# Distance to the site's neighbours and change in volume per atom of point defects in crystals that contain iron

Values of distance to the site's neighbours and change in volume per atom for 15 point defects in crystals that contain iron are given below. They were calculated with UPET at the PET-OMat-S level.

| crystal | crystal structure | defect | mean distance to neighbours (Å) | change in volume (%) |
|---|---|---|---|---|
| FeCo2 | P-3m1 | 11.1% Pt | 2.562 | 1.84 |
| MnFe2Ni6Pt3 | Pmm2 | 8.33% Li | 2.628 | 0.28 |
| TiFeO3 | R3c | Pb-doped, cell of 40 atoms | 2.438 | 4.87 |
| Fe2NiPt | Cmmm | 12.5% Co | 2.615 | 0.03 |
| Fe3Re | P6_3/mmc | 16.7% Cd | 2.624 | 2.35 |
| MnFe6Co | P4/mmm | Pd-doped, cell of 32 atoms | 2.539 | 1.37 |
| FeW3 | Fm-3m | Ni-doped, cell of 32 atoms | 2.605 | −0.36 |
| FeNi3 | Cu3Au type | Ge-doped, cell of 32 atoms | 2.533 | 0.92 |
| FeCo2Ni | P4/mmm | 25% Cu | 2.505 | 0.21 |
| Fe7Co | Im-3m | Pt-doped, cell of 32 atoms | 2.549 | 2.07 |
| Ga2Fe6C | P4/mmm | 12.5% Zn | 2.629 | 0.13 |
| Fe | bcc | 6.25% Ni | 2.469 | 0.81 |
| Fe3Ni2 | P4/mmm | 8.33% Co | 2.497 | −0.33 |
| HfFe2 | cubic Laves | 6.25% Mn | 2.460 | 0.05 |
| VFeCoGe | F-43m | Cr-doped, cell of 32 atoms | 2.507 | −0.35 |

The largest distance to the site's neighbours is found for Ga2Fe6C with 12.5% Zn, with 2.629 Å. The smallest is found for Pb-doped TiFeO3, with 2.438 Å. The change in volume per atom does not follow the distance to the site's neighbours in any clear way in these data.